Collected here are 6 crystals that contain strontium together with their volume per atom and net spin moment per atom, as calculated in VASP 6.6.1 with PBE+U. Only the mean atomic mass is not a calculated result. It is obtained from the formula.

```
crystal    structure  volume per atom (Å³)  net moment per atom (μB)  mean atomic mass (u)
SrEu2WO6        I4/m                 15.35                      1.40                    67
SrFeCuF6       P-31c                 14.99                      0.56                    36
Sr2Fe7F18        P-1                 13.78                      0.15                    34
SrV2CuF11       I4/m                 11.63                      0.13                    31
SrV2Sb2O9       Aea2                 14.90                      0.00                    41
SrCaV2O6        Cmcm                 11.62                      0.00                    33
```

A mean net spin moment per atom of 0.04 μB belongs to the 3 crystals that contain vanadium, and one of 0.70 μB to all the others. The net spin moment per atom and the volume per atom largely go together: a larger net spin moment per atom usually comes with a larger volume per atom. SrV2CuF11 and SrV2Sb2O9 provide a counterexample. The net spin moment per atom of SrV2CuF11 is larger (0.13 μB against 0.00 μB), but the volume per atom of SrV2CuF11 is smaller (11.63 Å³ against 14.90 Å³).